Crystals of the WC type: net spin moments per atom

For 13 crystals of the WC type, the net spin moments per atom given below were obtained from LDA (VWN) calculations carried out in FLEUR. The calculations were performed on structures relaxed beforehand with PBEsol. No calculation is needed for the mean atomic mass, which follows from the composition given by the formula.

| crystal | net moment per atom (μB) | mean atomic mass (u) |
|---|---|---|
| CoCu | 0.751 | 61.2 |
| NiPd | 0.520 | 82.6 |
| CoAg | 0.840 | 83.4 |
| HfV | 0.505 | 114.7 |
| TaCo | 0.297 | 119.9 |
| AlCo | 0.259 | 43.0 |
| CoRh | 1.073 | 80.9 |
| NiRh | 0.661 | 80.8 |
| TiP | 0.209 | 39.4 |
| GdN | 3.500 | 85.6 |
| NbCo | 0.267 | 75.9 |
| CoNi | 1.148 | 58.8 |
| NiPt | 0.520 | 126.9 |

No clear relation between mean atomic mass and net spin moment per atom is apparent in this table. The net spin moment per atom ranges from 0.209 μB for TiP to 3.500 μB for GdN.